Listed are 9 films that contain magnesium with their surface energy and minimum direct gap, all computed at the PBEsol level in the unnamed plane-wave code.

```
crystal            crystal structure    film  surface energy (J/m²)  minimum direct gap (eV)
MgSn2Pb2Se5(010)                Imm2  12.0 Å                    0.2                      0.6
MgZn2Cd3O6(10-10)               P31m  15.2 Å                    0.7                      0.7
MgPbO3(11-20)                    R3c   8.1 Å                    1.2                      0.9
Mg2Zn4Te3S3(010)                  Cm  18.5 Å                    0.2                      1.4
MgZnO2(010)                   Pmc2_1  11.2 Å                    1.3                      1.7
MgZn3O4(010)                      Cm   6.5 Å                    1.1                      1.8
Mg4Se3S(11-20)                 P-6m2   6.7 Å                    0.5                      2.3
Mg2ZnCd2S5(100)                 Imm2   4.0 Å                    0.4                      2.6
Mg2Zn3S5(11-20)                  R3m   3.9 Å                    0.5                      3.1
```

The minimum direct gap shows no clear dependence on the surface energy in these data. Mean minimum direct gap: 2.4 eV for the 4 crystals that contain sulfur, 1.1 eV for the rest.